Crystals that contain selenium: band gap, minimum optical phonon frequency and elastic constant C33

All values in the table are calculated results: the band gap, minimum optical phonon frequency and elastic constant C33 of 9 crystals that contain selenium, obtained with PBEsol in GPAW 26.7.0.

| crystal | structure | band gap (eV) | min. optical phonon at Γ (cm⁻¹) | C33 (GPa) |
|---|---|---|---|---|
| ZrSiSe | P4/nmm | 0.0 | 114.78 | 149.1 |
| CaAl2Se4 | I-4 | 2.9 | 77.36 | 26.6 |
| MgGa2Se4 | I-42m | 1.1 | 76.61 | 46.6 |
| KInSe2 | I4/mcm | 1.7 | 63.76 | 76.7 |
| Sn2PbTe2Se | P3m1 | 0.2 | 34.30 | 71.0 |
| Cd6TeSe3S2 | P3m1 | 0.0 | 20.02 | 83.8 |
| Cd3Hg3Se5S | P3m1 | 0.0 | 17.20 | 84.0 |
| Ge3Te2Se | I4/mmm | 0.0 | -95.95 | 179.0 |
| Ge2SeS | P4/mmm | 0.0 | -111.91 | 195.2 |

Crystals with a larger band gap mostly have a lower elastic constant C33. One case that goes against this is KInSe2 compared with MgGa2Se4. With a band gap of 1.7 eV against 1.1 eV, KInSe2 has the larger band gap, but its elastic constant C33 of 76.7 GPa is higher than the 46.6 GPa of MgGa2Se4. Of all the crystals in the table, Ge2SeS has the highest elastic constant C33 (195.2 GPa) and CaAl2Se4 the lowest (26.6 GPa).

Some frequencies in the table are negative. That is the usual way of listing imaginary frequencies, and it tells us the structure is not stable in this form.